## Crystals of space group Im-3m that contain silicon: densities

For this report, 10 crystals of space group Im-3m that contain silicon were studied. Their densities, as calculated with PBE in VASP, are shown in the table. The column with the mean atomic mass follows from the formula alone and is not a calculated result.

```
crystal	density (g/cm³)	mean atomic mass (u)
W7Si	17.3	164.4
Hf4Si	10.4	148.4
Ni3Si	6.7	51.0
Si7Sn	4.0	39.4
Si3As	3.9	39.8
Si4C3	3.4	21.2
Si4C	3.0	24.9
RbSi6	2.7	36.3
Si6Sn	2.2	41.0
Si2P3	1.4	29.8
```

Looking at the density, the two ends of the range are W7Si with 17.3 g/cm³ and Si2P3 with 1.4 g/cm³. Crystals with a higher mean atomic mass mostly have a higher density as well, although this is a tendency and not a strict rule. Si6Sn departs from this tendency: its mean atomic mass is higher than that of Si4C3 (41.0 u against 21.2 u), yet its density is lower (2.2 g/cm³ against 3.4 g/cm³). It may seem surprising that Si6Sn is less dense than Si4C3 while having the heavier atoms. The explanation is the volume per atom, which is 30.3 Å³ for Si6Sn and 10.5 Å³ for Si4C3. Density is the mean atomic mass divided by this volume, and the larger volume outweighs the higher mass.